The 10 point defects in crystals that contain antimony in the table come with their defect formation energy, maximum shift of a host atom and outward shift of the neighbours. These are SevenNet-0 results from SevenNet.

```
crystal     crystal structure                                                                              defect  defect formation energy (eV)  max. shift of a host atom (Å)  mean outward shift of neighbours (Å)
Al6Sb2As3P               Pmm2                                          As vacancy (site 2 of 3), cell of 23 atoms                          3.02                          1.049                                  −0.2
InSbSe3                     –                                                 In vacancy, sheet, cell of 34 atoms                          2.22                          0.895                                  −0.1
In3Sb2As                 P3m1                                In vacancy (next to 3 As and 1 Sb), cell of 23 atoms                          1.83                          0.331                                  −0.2
GaIn3Sb3As               Pmm2                                                        Ga vacancy, cell of 31 atoms                          1.44                          0.277                                  −0.2
Al4Sb2AsP                 R3m                          Sb-on-Al antisite (next to 1 As and 3 P), cell of 32 atoms                          1.42                          0.221                                   0.2
MnPtSb           half-Heusler                                                 Pt-on-Sb antisite, cell of 24 atoms                          1.25                          0.181                                   0.0
InSb                 wurtzite                                                        In vacancy, cell of 35 atoms                          1.22                          0.335                                  −0.3
Na2LiSbO4               P-6m2  O vacancy (next to 1 Sb), −1% biaxial strain in the (0001) plane, cell of 31 atoms                          1.06                          0.210                                   0.0
BiSbTe2S                    –                  Sb-on-Te antisite (next to 2 Bi and 1 Sb), sheet, cell of 20 atoms                          0.83                          0.283                                  −0.1
Ti4InSbC2               P-6m2                                                 Ti-on-Sb antisite, cell of 32 atoms                          0.46                          0.013                                   0.0
```

The maximum shift of a host atom and the outward shift of the neighbours tend to move in opposite directions. The In vacancy in InSbSe3 breaks the pattern when set beside the Ga vacancy in GaIn3Sb3As. Its maximum shift of a host atom is larger (0.895 Å against 0.277 Å). Its outward shift of the neighbours, however, is larger (−0.1 Å against −0.2 Å). The defects are neutral. Their energies are for atoms exchanged with the pure elements.